### Point defects in crystals that contain oxygen: change in volume per atom, substitution energy and distance to the site's neighbours

Listed: 12 point defects in crystals that contain oxygen, with their change in volume per atom, substitution energy and distance to the site's neighbours from SevenNet-0 calculations in SevenNet.

| crystal | crystal structure | defect | change in volume (%) | substitution energy (eV) | mean distance to neighbours (Å) |
|---|---|---|---|---|---|
| Y2TaNbO8 | C2 | Br-doped, cell of 24 atoms | 7.68 | 4.74 | 2.65 |
| GaInCu2O4 | P-3m1 | Pb-doped, cell of 32 atoms | 6.07 | 2.38 | 2.37 |
| Ag2PdO2 | Immm | Bi-doped, cell of 35 atoms | 2.78 | -0.96 | 2.37 |
| CaCu2O3 | Pmmn | Cl-doped, cell of 48 atoms | 2.02 | 1.63 | 2.13 |
| Ba2ZrTiO6 | P4mm | F-doped, cell of 40 atoms | 0.78 | -0.30 | 2.26 |
| SiO2 | P3_221 | N-doped, cell of 27 atoms | 0.78 | 5.46 | 1.69 |
| Cu2O | P4_2/nnm | F-doped, +0.8% biaxial strain in the (001) plane, cell of 24 atoms | 0.78 | 0.29 | 1.92 |
| YGaO3 | Pnma | Ge-doped, cell of 40 atoms | 0.20 | 1.33 | 1.95 |
| Hf3O | R-3c | F-doped, cell of 32 atoms | -0.09 | 1.55 | 2.27 |
| Zn2BiSbO6 | R-3 | N-doped, cell of 30 atoms | -0.91 | 3.77 | 1.98 |
| GeSn3O8 | Immm | Ga-doped, cell of 24 atoms | -1.69 | 0.96 | 2.03 |
| TiO2 | P3_121 | F-doped, cell of 27 atoms | -4.48 | 0.24 | 1.96 |

The highest substitution energy belongs to N-doped SiO2, at 5.46 eV. The lowest belongs to Bi-doped Ag2PdO2, at -0.96 eV. Sorting by change in volume per atom gives no clear order in the substitution energy. All defects are taken as neutral. The energies refer to exchange of atoms with the pure elements.